# The density of states near the Fermi level, shear modulus and mean nearest-neighbour distance of crystals that contain zirconium

This table collects calculated values of density of states near the Fermi level, shear modulus and mean nearest-neighbour distance for 17 crystals that contain zirconium. The calculations used HSE06 as implemented in the unnamed plane-wave code. The mean atomic mass is not a result of the calculations. It follows directly from the formula.

```
crystal      structure  DOS within 0.2 eV of the Fermi level (states/eV per atom)  shear modulus (GPa)  mean nearest-neighbour distance (Å)  mean atomic mass (u)
ZrNiGe2         P4/nmm                                                       0.42                 70.9                                 2.57                    74
ZrTa3C4           Pmmm                                                       0.27                234.2                                 2.23                    85
ZrHf3N4         P4/mmm                                                       0.26                162.0                                 2.25                    85
Zr3HfCN3         Pm-3m                                                       0.23                188.8                                 2.29                    63
Zr2VC3           P-3m1                                                       0.29                192.9                                 2.23                    45
ZrTaC2            R-3m                                                       0.23                218.5                                 2.26                    74
Zr3VC4            Cmmm                                                       0.23                190.8                                 2.23                    47
ZrTa2SiC4         P3m1                                                       0.46                 61.5                                 2.01                    66
ZrTaN2            Pmma                                                       0.29                180.5                                 2.23                    75
Zr3WSi2           Fmm2                                                       0.50                118.6                                 2.68                    86
Zr3Al3NiCu2      P-62m                                                       0.29                 77.0                                 2.56                    60
Zr3Al3Cu2Pd      P-62m                                                       0.38                 73.7                                 2.61                    65
ZrCuN2            P3m1                                                       0.65                 42.9                                 2.03                    46
ZrHfAl4          F-43m                                                       0.23                102.8                                 2.79                    63
Zr3Al3Cu2Rh      P-62m                                                       0.51                 68.4                                 2.58                    65
ZrSn2             Cmcm                                                       0.28                 56.5                                 2.96                   110
Zr3Al3Cu2Pt      P-62m                                                       0.37                 80.3                                 2.61                    75
```

The density of states near the Fermi level and the shear modulus broadly run in opposite directions. The tendency does not hold for Zr3WSi2 and ZrSn2. Although the density of states near the Fermi level is higher for Zr3WSi2, at 0.50 states/eV per atom compared with 0.28 states/eV per atom, its shear modulus of 118.6 GPa is higher than the 56.5 GPa of ZrSn2. The shear modulus is highest for ZrTa3C4 (234.2 GPa). It is lowest for ZrCuN2 (42.9 GPa). Of the crystals in the table, 6 contain carbon. Their shear modulus averages 181.1 GPa, against 94.0 GPa for the others.

These calculations say nothing about whether every crystal listed can be made. A few exist only on paper.